**Calculated effective hole mass and minimum direct gap for crystals of space group Immm**

The table holds the effective hole mass and minimum direct gap of 10 crystals of space group Immm. All values are my own calculations with r2SCAN, run in the unnamed plane-wave code.

```
crystal    hole mass (mₑ)  minimum direct gap (eV)
Zr3HfO8               2.0                     4.20
Hf2SiSnO8             1.6                     2.75
Hf2GeSnO8             1.7                     2.69
Y2Se3                 0.4                     2.23
NaLiCu2S2             1.2                     2.11
Sc2AlN3               0.4                     2.05
AlIn2N3               0.5                     1.75
Sc4InN5               0.5                     1.21
Y2Sc3N5               0.4                     0.94
Y2TaN3O               0.3                     0.58
```

I see the minimum direct gap and the effective hole mass rising together in most cases: a crystal with a larger minimum direct gap usually has a larger effective hole mass. An exception I find is Y2Se3, whose minimum direct gap (2.23 eV) is larger than that of AlIn2N3 (1.75 eV) while its effective hole mass (0.4 mₑ) is smaller than that of AlIn2N3 (0.5 mₑ). The 3 crystals that contain hafnium have a mean minimum direct gap of 3.21 eV, the others one of 1.55 eV.